**Table of work function and density of states near the Fermi level for films that contain nitrogen**

The following table gives work function and density of states near the Fermi level for 7 films that contain nitrogen, as calculated by SIESTA 5.4.2 at the PW91 level. The calculations use structures previously relaxed with PBEsol.

```
crystal          crystal structure   film  work function (eV)  DOS within 0.2 eV of the Fermi level (states/eV per atom)
TaNbN(11-20)                  P3m1  6.2 Å               3.103                                                      0.708
Ta2CN(100)                    Imm2  7.4 Å               3.920                                                      0.563
TaN(11-20)                 WC type  5.9 Å               3.981                                                      0.559
Ti2CN(10-10)                  R-3m  4.3 Å               3.653                                                      0.543
WN(11-20)                  WC type  8.5 Å               4.220                                                      0.492
ZrHf2Ti2N5(110)             I4/mmm  6.6 Å               2.224                                                      0.374
HfMoN2(11-20)                P-6m2  5.4 Å               3.213                                                      0.242
```

Of all entries, TaNbN(11-20) has the highest density of states near the Fermi level, at 0.708 states/eV per atom, and HfMoN2(11-20) the lowest, at 0.242 states/eV per atom. No clear dependence of work function on density of states near the Fermi level is apparent in these data. Crystals that contain tantalum (3 entries) have a mean density of states near the Fermi level of 0.610 states/eV per atom, the others one of 0.413 states/eV per atom.